Calculated effective hole mass, refractive index at 193 nm and mean nearest-neighbour distance of crystals of four elements

For 7 crystals of four elements, the effective hole mass, refractive index at 193 nm and mean nearest-neighbour distance were calculated with HSE06 in VASP and are given in the table. Unlike the other columns, the mean atomic mass is not calculated but taken from the formula.

```
crystal     structure  hole mass (mₑ)  refractive index at 193 nm  mean nearest-neighbour distance (Å)  mean atomic mass (u)
CdCu2SiTe4       Ama2             0.3                        1.89                                2.589                    97
Ba2BiSbO6         R-3             0.7                        1.95                                2.180                    70
CdCu2SiTe4      I-42m             0.2                        1.97                                2.592                    97
MgBe3Ge4P8         C2             0.3                        2.32                                2.228                    37
LaYAl2O6       P4/mmm             0.9                        2.57                                2.006                    38
Mg2GaAgS4       I-42m             1.9                        2.65                                2.361                    44
AlGaTeS2         Pmm2             2.0                        2.72                                2.343                    58
```

The highest refractive index at 193 nm in the table belongs to AlGaTeS2, at 2.72, and the lowest to CdCu2SiTe4 (Ama2), at 1.89. As a tendency, the refractive index at 193 nm increases with the effective hole mass. CdCu2SiTe4 (Ama2) has a larger effective hole mass than CdCu2SiTe4 (I-42m), 0.3 mₑ against 0.2 mₑ. Its refractive index at 193 nm is nevertheless lower, 1.89 against 1.97.